## Computed shear modulus, mean nearest-neighbour distance, longitudinal speed of sound and Poisson's ratio of crystals that contain silver

The table lists the shear modulus, mean nearest-neighbour distance, longitudinal speed of sound and Poisson's ratio of 7 crystals that contain silver. All values were calculated with PBEsol in VASP 6.6.1.

| crystal | structure | shear modulus (GPa) | mean nearest-neighbour distance (Å) | longitudinal speed of sound (km/s) | Poisson's ratio |
|---|---|---|---|---|---|
| ZnAg | P4/mmm | 23.76 | 2.702 | 3.92 | 0.403 |
| AlAg | Pmmn | 41.85 | 2.698 | 4.83 | 0.326 |
| In4NiAg | P4/mmm | 27.85 | 2.693 | 3.71 | 0.335 |
| AgAuSn | I4/mmm | 25.00 | 2.768 | 3.34 | 0.384 |
| Mg2Ag | I4/mmm | 27.20 | 2.826 | 4.46 | 0.285 |
| Ga2AgAsS2 | I-4m2 | 27.04 | 2.376 | 4.63 | 0.329 |
| CuAgS | Cmcm | 17.11 | 2.297 | 3.43 | 0.353 |

Mg2Ag came out with the largest mean nearest-neighbour distance (2.826 Å), while CuAgS had the smallest (2.297 Å). Across these crystals, the shear modulus and the mean nearest-neighbour distance varied without any clear relation to each other.